The table below gives minimum optical phonon frequency and density for 9 crystals of space group P-3m1, all calculated with r2SCAN+D3(BJ) using the unnamed code.

| crystal | min. optical phonon at Γ (cm⁻¹) | density (g/cm³) |
|---|---|---|
| ZrNb3S8 | 104 | 4.3 |
| Y2O3 | 143 | 5.6 |
| Ca2Al2Se5 | 38 | 3.8 |
| Mg2Al2Se5 | 38 | 4.0 |
| ZrHf2S6 | 20 | 5.3 |
| Zn2Al2Se5 | -62 | 4.8 |
| YCl | 18 | 3.7 |
| YI | 27 | 5.0 |
| YBr | 20 | 4.6 |

The highest minimum optical phonon frequency in the table belongs to Y2O3 (143 cm⁻¹), the lowest to Zn2Al2Se5 (-62 cm⁻¹). Knowing the minimum optical phonon frequency of a crystal here tells you little about its density. Mean minimum optical phonon frequency: 5 cm⁻¹ for the 3 crystals that contain selenium, 55 cm⁻¹ for all others. I find a steady rise in minimum optical phonon frequency along YCl 18 cm⁻¹, YBr 20 cm⁻¹, YI 27 cm⁻¹, as one element moves down its group.

A word on reading the table: negative values are imaginary frequencies, and a structure that has one is not stable in this form.